## Calculated band gaps of crystals of four elements

The table below lists the band gaps of 20 crystals of four elements, as calculated with revPBE+D3(BJ) in CP2K. Before the calculations, the structures were relaxed with PBEsol. The mean atomic mass is not a result of the calculations but follows directly from the chemical formula.

| crystal | structure | mean atomic mass (u) | band gap (eV) |
|---|---|---|---|
| AlGa3P2N2 | Cmm2 | 40.76 | 0.000 |
| InCuAuSn | P3m1 | 123.51 | 0.000 |
| AlInBAs3 | Imm2 | 62.90 | 0.292 |
| BaSr3Si4N8 | Cm | 39.04 | 2.919 |
| Ca3Hg3AsP2 | P-6 | 95.43 | 0.000 |
| Al2B3As4P | Cm | 41.71 | 0.385 |
| Sr3CaHF7 | Amm2 | 36.41 | 5.345 |
| GaAgTeS | R3m | 84.31 | 0.000 |
| BaSr3HF7 | Amm2 | 44.52 | 5.101 |
| ZnGa4CdO8 | F-43m | 41.76 | 2.164 |
| LaLuCO | R3m | 85.47 | 0.000 |
| AlGa2In2P5 | R3m | 55.09 | 1.001 |
| Al2In4Sb3As3 | P3m1 | 91.94 | 0.000 |
| NaGaTeS | R3m | 63.09 | 0.997 |
| AlGaInAs3 | Imm2 | 72.72 | 0.544 |
| Al3GaInSb5 | Imm2 | 87.43 | 0.688 |
| AlGa2In2As5 | R3m | 77.07 | 0.000 |
| KNaMgF4 | I4mm | 23.20 | 6.552 |
| MgZnCdO3 | P3m1 | 41.68 | 0.166 |
| Al4GaAs4P | R3m | 50.83 | 1.363 |

Splitting the table into the 3 crystals that contain fluorine and the remainder gives mean band gaps of 5.666 eV and 0.619 eV, respectively. A larger band gap is usually accompanied by a lower mean atomic mass in this table. An exception is NaGaTeS compared with AlGa3P2N2. Its band gap is larger: 0.997 eV versus 0.000 eV. Its mean atomic mass is higher: 63.09 u versus 40.76 u. A further counterexample is provided by AlGa2In2P5 and MgZnCdO3. Although the band gap of AlGa2In2P5 is larger (1.001 eV against 0.166 eV), its mean atomic mass is higher, at 55.09 u as opposed to 41.68 u for MgZnCdO3.